**A table of crystals of space group P-6m2 with density, formation energy and minimum direct gap**

So we have 12 crystals of space group P-6m2. For each, the table shows the density, formation energy and minimum direct gap, calculated with rVV10. The code was VASP 6.6.1.

| crystal | density (g/cm³) | formation energy (eV/atom) | minimum direct gap (eV) |
|---|---|---|---|
| BN | 2.3 | -1.34 | 4.441 |
| WMo3S8 | 5.4 | -0.95 | 1.411 |
| W3MoS8 | 6.7 | -0.91 | 1.357 |
| AlB3N4 | 2.3 | -0.67 | 2.453 |
| BeSnS2 | 3.2 | -0.66 | 1.269 |
| ScPbAsI2 | 4.7 | -0.63 | 0.836 |
| BePbS2 | 4.6 | -0.58 | 1.059 |
| ZnPbS2 | 4.9 | -0.52 | 0.352 |
| CdZnS2 | 3.9 | -0.50 | 0.508 |
| WMo3Te8 | 7.7 | -0.12 | 0.846 |
| AlBP2 | 1.9 | 0.36 | 0.483 |
| GeSnC2 | 4.9 | 1.16 | 1.020 |

The formation energy runs from -1.34 eV/atom for BN up to 1.16 eV/atom for GeSnC2. Put the minimum direct gap next to the formation energy. Mostly, when one goes up, the other goes down. Here's an exception. The minimum direct gap of GeSnC2, 1.020 eV, is larger than the 0.352 eV of ZnPbS2. Even so, the formation energy of GeSnC2 is higher: 1.16 eV/atom, where ZnPbS2 has -0.52 eV/atom.